**Data set: band gap and effective hole mass of crystals that contain arsenic**

The table below gives calculated band gap and effective hole mass for 12 crystals that contain arsenic, obtained with LDA as implemented in CP2K. Geometry relaxation was done separately with PBEsol, and the resulting structures were used as they stood. Unlike the other columns, the mean atomic mass comes straight from the composition and involves no calculation of the crystal.

| crystal | structure | mean atomic mass (u) | band gap (eV) | hole mass (mₑ) |
|---|---|---|---|---|
| Al4AsP3 | R3m | 34.47 | 1.26 | 0.33 |
| Al5In2AsP6 | Cm | 44.67 | 1.42 | 0.42 |
| Al2Ga2AsP3 | Pm | 45.16 | 1.22 | 0.21 |
| Al5As4P | I-4 | 46.56 | 1.52 | 0.25 |
| Al6As5P | Cm | 47.29 | 1.51 | 0.25 |
| Al5In2SbAsP5 | Cm | 51.15 | 0.84 | 0.36 |
| Al3SbAsP | Pmm2 | 51.43 | 0.69 | 0.31 |
| Al4GaAs5 | R3m | 55.23 | 1.15 | 0.19 |
| Ga4InAs2P3 | Cm | 63.65 | 0.60 | 0.11 |
| Al2Ga4SbAs4P | C2 | 65.44 | 0.49 | 0.11 |
| Al2InAs3 | C222 | 65.59 | 0.97 | 0.16 |
| Al6Sb5As | Pm | 70.47 | 0.71 | 0.18 |

For Al5In2AsP6 and Al2Ga2AsP3, the mean atomic mass is much the same, 44.67 u as against 45.16 u. The effective hole mass is not: 0.42 mₑ for Al5In2AsP6 and 0.21 mₑ for Al2Ga2AsP3. In most cases, the entries with a higher mean atomic mass are those with a smaller effective hole mass. Al5In2SbAsP5 and Al2Ga2AsP3 go against this tendency. The mean atomic mass of Al5In2SbAsP5 is higher (51.15 u compared with 45.16 u), but its effective hole mass, at 0.36 mₑ, is larger than the 0.21 mₑ of Al2Ga2AsP3. The 4 crystals that contain gallium have a mean effective hole mass of 0.15 mₑ. For the remaining entries the mean is 0.28 mₑ.